**Elastic constant C44, elastic constant C33 and density for crystals that contain barium**

For this exercise, 12 crystals that contain barium were calculated with MACE-MPA-0 in MACE, and the table gives their elastic constant C44, elastic constant C33 and density.

```
crystal,C44 (GPa),C33 (GPa),density (g/cm³)
BaCd2SbP (P3m1),21,70,5.753
Ba3GaO5 (I4/mcm),17,96,5.720
Ba3AlO5 (I4/mcm),9,102,5.408
Ba2MnCoO6 (P4/mmm),73,107,6.130
BaSc2SnO6 (R3),46,186,5.269
Ba3ZrNb2O9 (P-3m1),83,232,6.283
Ba3Ru2SnO9 (P-3m1),59,237,6.965
Ba4CaSn5O15 (P4/mmm),76,254,6.562
Ba3ZrHf2O9 (P-3m1),99,270,7.386
Ba2HfNbO6 (P4/mmm),68,286,7.288
Ba3HfTi2O9 (P-3m1),95,302,6.722
BaSr2Hf3O9 (P4/mmm),85,320,7.617
```

Of the crystals in the table, BaSr2Hf3O9 has the highest density, 7.617 g/cm³, and BaSc2SnO6 the lowest, 5.269 g/cm³. On the whole, a higher density goes with a higher elastic constant C33 in this table. A case that runs against it is BaCd2SbP, whose density of 5.753 g/cm³ exceeds the 5.269 g/cm³ of BaSc2SnO6, while its elastic constant C33 of 70 GPa is lower than the value for BaSc2SnO6, 186 GPa. If we separate the 4 crystals that contain hafnium from the rest, the mean density is 7.253 g/cm³ for the first group and 6.011 g/cm³ for the second.